For 14 crystals of space group I4/mmm that contain silicon, the formation energy and density of states near the Fermi level were calculated with r2SCAN using VASP and are given below. Mean atomic masses follow from the composition and are not outputs of the calculations.

\begin{tabular}{lrrr}
\hline
crystal & mean atomic mass (u) & formation energy (eV/atom) & DOS within 0.2 eV of the Fermi level (states/eV per atom) \\
\hline
SiGe2 & 57.78 & 0.620 & 0.39 \\
Sc2Si2B & 31.38 & -0.120 & 0.47 \\
NiPd2Si6 & 48.89 & -0.207 & 0.30 \\
Ni2PdSi6 & 43.59 & -0.272 & 0.29 \\
HfSi2 & 78.22 & -0.277 & 0.57 \\
ZrSi2 & 49.13 & -0.339 & 0.71 \\
Hf2MoSi6 & 69.05 & -0.343 & 0.31 \\
NbSi2 & 49.69 & -0.416 & 0.29 \\
LuMn2Si2 & 68.20 & -0.609 & 0.53 \\
YCu2Si2 & 54.43 & -0.637 & 0.22 \\
LaOs2Si2 & 115.11 & -0.779 & 0.45 \\
ZrNi2Si2 & 52.96 & -0.850 & 0.54 \\
LuPd2Si2 & 88.80 & -0.917 & 0.46 \\
LuPt2Si2 & 124.26 & -1.027 & 0.53 \\
\hline
\end{tabular}

The density of states near the Fermi level spans from 0.22 states/eV per atom for YCu2Si2 to 0.71 states/eV per atom for ZrSi2. Across these crystals, the mean atomic mass does not follow the density of states near the Fermi level in any evident way. With similar densities of states near the Fermi level of 0.54 states/eV per atom and 0.53 states/eV per atom, ZrNi2Si2 and LuPt2Si2 still differ markedly in mean atomic mass: 52.96 u against 124.26 u.